# Calculated band gaps of crystals of space group Pbam

The table lists the band gaps of 7 crystals of space group Pbam. The values were calculated with r2SCAN in VASP. Structure relaxation was done earlier, with PBEsol. The mean atomic mass was not computed in the calculations. It is derived from the formula.

| crystal | band gap (eV) | mean atomic mass (u) |
|---|---|---|
| Ca2SnO4 | 3.4 | 37.55 |
| Nb2O5 | 2.9 | 37.97 |
| Al4Bi2O9 | 3.2 | 44.66 |
| Cd2SnO4 | 1.1 | 58.22 |
| Ta2O5 | 3.4 | 63.13 |
| Al3Pd5 | 0.0 | 76.63 |
| Ga2Rh5As | 0.0 | 91.11 |

Most crystals with a larger band gap show a lower mean atomic mass. Ta2O5 and Nb2O5 are an exception. Ta2O5 has the larger band gap (3.4 eV against 2.9 eV). Yet its mean atomic mass is higher, at 63.13 u against 37.97 u.